### Table of in-plane Young's modulus, density of states near the Fermi level and mean nearest-neighbour distance for single layers

Each row is one of 9 single layers. The columns give the in-plane Young's modulus, density of states near the Fermi level and mean nearest-neighbour distance. These were calculated in the unnamed plane-wave code with r2SCAN.

| crystal | in-plane Young's modulus (N/m) | DOS within 0.2 eV of the Fermi level (states/eV per atom) | mean nearest-neighbour distance (Å) |
|---|---|---|---|
| TaSeS | 104.45 | 0.792 | 2.514 |
| NbSeS | 90.41 | 0.920 | 2.520 |
| NbSnS4 | 69.28 | 0.449 | 2.501 |
| TiSe2 | 67.46 | 0.179 | 2.555 |
| VWTe4 | 67.20 | 0.280 | 2.715 |
| HfTiTe4 | 47.52 | 0.333 | 2.814 |
| ZrMoP2Cl2 | 45.99 | 0.638 | 2.462 |
| MnPTe3 | 44.62 | 0.116 | 2.504 |
| SnTeS | 33.79 | 0.257 | 2.732 |

The largest value of the density of states near the Fermi level is 0.920 states/eV per atom, for NbSeS. The smallest is 0.116 states/eV per atom, for MnPTe3. Crystals with a higher density of states near the Fermi level mostly have a higher in-plane Young's modulus. One exception is ZrMoP2Cl2. It has a higher density of states near the Fermi level than TiSe2 (0.638 states/eV per atom against 0.179 states/eV per atom), but a lower in-plane Young's modulus (45.99 N/m against 67.46 N/m). Split the table into the 4 crystals that contain tellurium and the rest. The mean density of states near the Fermi level is 0.247 states/eV per atom for the first group and 0.596 states/eV per atom for the second.